Calculations with MACE-MPA-0 in MACE 0.3.16 supplied the change in volume per atom and substitution energy of the 9 point defects in crystals that contain indium shown in the table.

```
crystal     crystal structure                                                               defect  change in volume (%)  substitution energy (eV)
Sc4InN5                  C2/m                                            O-doped, cell of 30 atoms                  -0.4                     -3.06
InAgS2                  I-42d                                           Mg-doped, cell of 32 atoms                  -0.3                     -2.00
Ga2InN3                  P3m1                                           Ge-doped, cell of 24 atoms                  -2.7                     -0.82
AgInTe2                  R-3m                                           Mg-doped, cell of 28 atoms                  -0.6                     -0.65
Al3InC3                 P-6m2                                           Sn-doped, cell of 28 atoms                   0.3                     -0.31
AlIn3Sb3N                 R3m  C-doped, +1.2% biaxial strain in the (0001) plane, cell of 32 atoms                   0.2                      1.66
ScGa2InN4                  Pm                                            C-doped, cell of 32 atoms                   0.6                      2.40
ScAl2In3N6               P31m                                           Hg-doped, cell of 36 atoms                   0.7                      2.63
Sc3InN4                  Pmm2    Hg-doped, +2% biaxial strain in the (001) plane, cell of 32 atoms                   0.9                      6.38
```

A higher substitution energy tends to go with a larger change in volume per atom, although not in every case. Ge-doped Ga2InN3 has a higher substitution energy than O-doped Sc4InN5 (-0.82 eV against -3.06 eV), yet its change in volume per atom is smaller, at -2.7 % against -0.4 %.

Mg-doped AgInTe2 is a further exception when compared with Mg-doped InAgS2. Its substitution energy is higher, -0.65 eV versus -2.00 eV, but its change in volume per atom is smaller, -0.6 % versus -0.3 %. Of all entries, the largest change in volume per atom belongs to Hg-doped Sc3InN4 (0.9 %) and the smallest change in volume per atom to Ge-doped Ga2InN3 (-2.7 %).

The defects considered carry no charge, and the reference for their energies is exchange of atoms with the pure elements.